**Overview of mean nearest-neighbour distance and density of states near the Fermi level in crystals of space group Cmcm**

For 12 crystals of space group Cmcm, we calculated the mean nearest-neighbour distance and density of states near the Fermi level with PBEsol in Quantum ESPRESSO 7.5, and the results are collected below. No calculation is needed for the mean atomic mass, which is fixed by the chemical formula.

| crystal | mean nearest-neighbour distance (Å) | mean atomic mass (u) | DOS within 0.2 eV of the Fermi level (states/eV per atom) |
|---|---|---|---|
| CrB | 1.9533 | 31.4 | 0.666 |
| BaCuO2 | 2.0558 | 58.2 | 0.170 |
| SrRuO3 | 2.0872 | 47.3 | 0.560 |
| NaFeF3 | 2.1075 | 27.2 | 0.710 |
| Fe2CoNi | 2.3868 | 57.3 | 0.853 |
| Al2Co | 2.4785 | 37.6 | 0.445 |
| Al2Ni | 2.5169 | 37.6 | 0.425 |
| Pd | 2.6453 | 106.4 | 1.593 |
| W3Mo | 2.7223 | 161.9 | 0.470 |
| ZrAl | 2.7511 | 59.1 | 0.769 |
| LaGa | 2.8798 | 104.3 | 0.946 |
| CaSn | 3.0635 | 79.4 | 0.508 |

The mean nearest-neighbour distance ranges from 1.9533 Å for CrB up to 3.0635 Å for CaSn. The mean nearest-neighbour distance and the mean atomic mass go roughly together in this table, in that a larger mean nearest-neighbour distance usually comes with a higher mean atomic mass. One exception is Al2Co against BaCuO2: Al2Co has the larger mean nearest-neighbour distance (2.4785 Å against 2.0558 Å), yet its mean atomic mass is lower, at 37.6 u compared with 58.2 u. The mean nearest-neighbour distance of W3Mo and of ZrAl is nearly identical, at 2.7223 Å and 2.7511 Å, yet the mean atomic mass is 161.9 u for W3Mo and 59.1 u for ZrAl.